# A table of isotopically pure lattice thermal conductivity at 300 K and elastic constant C33 for crystals that contain zinc

The table below lists the isotopically pure lattice thermal conductivity at 300 K and elastic constant C33 of 13 crystals that contain zinc, all calculated with PET-OMat-S+D3(BJ) in UPET.

| crystal | lattice thermal conductivity at 300 K, single isotopes (W/(m K)) | C33 (GPa) |
|---|---|---|
| Zn2HgTe2Se (I-4m2) | 1.36 | 65.70 |
| CsZnSb (P-6m2) | 2.06 | 35.92 |
| Zn2HgS3 (R3m) | 2.40 | 129.97 |
| CsZnAs (P-6m2) | 2.92 | 46.71 |
| Zn3HgSeS3 (R3m) | 3.54 | 116.77 |
| CsZnP (P-6m2) | 3.69 | 60.04 |
| MgZn2Te2Se (I-4m2) | 7.27 | 66.08 |
| Zn3TeS2 (P3m1) | 8.20 | 121.83 |
| Zn2TeSe (I-42d) | 10.37 | 72.54 |
| Zn3CdSeS3 (R3m) | 11.09 | 117.55 |
| Mg4ZnO5 (I4/mmm) | 20.41 | 291.91 |
| Zn2BeS3 (P3m1) | 23.58 | 165.82 |
| ZnO (wurtzite) | 52.40 | 207.65 |

Across the table, the elastic constant C33 ranges from 35.92 GPa for CsZnSb to 291.91 GPa for Mg4ZnO5. The elastic constant C33 and the isotopically pure lattice thermal conductivity at 300 K broadly rise together: a higher elastic constant C33 usually comes with a higher isotopically pure lattice thermal conductivity at 300 K.

A counterexample is Zn2HgS3, whose elastic constant C33 (129.97 GPa) is higher than that of MgZn2Te2Se (66.08 GPa) but whose isotopically pure lattice thermal conductivity at 300 K (2.40 W/(m K)) is lower than the value for MgZn2Te2Se (7.27 W/(m K)). Going down the group in the series CsZnP 60.04 GPa, CsZnAs 46.71 GPa, CsZnSb 35.92 GPa, the elastic constant C33 falls at every step. Taken as a group, the 3 crystals that contain caesium average 47.56 GPa in elastic constant C33, against 135.58 GPa for all other entries.